# Crystals that contain bismuth: elastic constant C44 and maximum zone-centre phonon frequency without LO shift

Here we compare elastic constant C44 and maximum zone-centre phonon frequency without LO shift for 7 crystals that contain bismuth. The values come from calculations with PET-OMat-S, run in UPET. The formula fixes the mean atomic mass. It is not an output of the calculations.

```
crystal                mean atomic mass (u)  C44 (GPa)  max. phonon at Γ, no LO shift (cm⁻¹)
PtBi4 (P4/nbm)                        206.2       8.18                                 99.14
SmBiTe (P4/nmm)                       162.3      21.07                                119.23
Ni2Bi3 (P-3m1)                        148.9      17.91                                147.00
Nd2GaAu2Bi (P-6m2)                    160.2      32.97                                157.30
LiCeBi (half-Heusler)                 118.7      18.23                                330.18
NaGe2BiP4 (I-4)                        62.6      27.58                                366.99
Ba2VBiO6 (P4/mmm)                      63.1      57.40                                593.61
```

As a rule, a higher elastic constant C44 goes with a higher maximum zone-centre phonon frequency without LO shift. Some crystals may not follow it. Take SmBiTe and Ni2Bi3. SmBiTe has the higher elastic constant C44, 21.07 GPa against 17.91 GPa. But its maximum zone-centre phonon frequency without LO shift is lower, 119.23 cm⁻¹ against 147.00 cm⁻¹.